# Elastic constant C12, lattice parameter a, elastic constant C44 and shear modulus for a set of crystals of space group P-42m

The entries in the table are the elastic constant C12, lattice parameter a, elastic constant C44 and shear modulus of 8 crystals of space group P-42m, computed with SevenNet-0 in SevenNet.

| crystal | C12 (GPa) | a (Å) | C44 (GPa) | shear modulus (GPa) |
|---|---|---|---|---|
| LiAgO | 50.5 | 4.53 | 4 | 4 |
| In4SbAsP2 | 35.7 | 6.16 | 18 | 16 |
| Ga4SbAsP2 | 46.6 | 5.68 | 30 | 26 |
| Si5Sn2C | 63.9 | 5.24 | 30 | 25 |
| Al4SbAsP2 | 58.9 | 5.69 | 39 | 31 |
| MgZn2CdO4 | 105.5 | 4.77 | 53 | 34 |
| YAl2InN4 | 121.1 | 4.75 | 67 | 57 |
| ScGa2InN4 | 119.2 | 4.74 | 81 | 60 |

Of the crystals listed, YAl2InN4 has the highest elastic constant C12, 121.1 GPa, and In4SbAsP2 the lowest, 35.7 GPa. Crystals with a higher elastic constant C44 tend to have a higher elastic constant C12 as well, although the trend is not without exceptions. An exception is found in In4SbAsP2 and LiAgO, where the crystal with the higher elastic constant C44, In4SbAsP2 (18 GPa against 4 GPa), has the lower elastic constant C12, 35.7 GPa against 50.5 GPa. Only one element differs between the members of the series Al4SbAsP2 58.9 GPa, Ga4SbAsP2 46.6 GPa, In4SbAsP2 35.7 GPa, moving down a group, and the elastic constant C12 decreases throughout.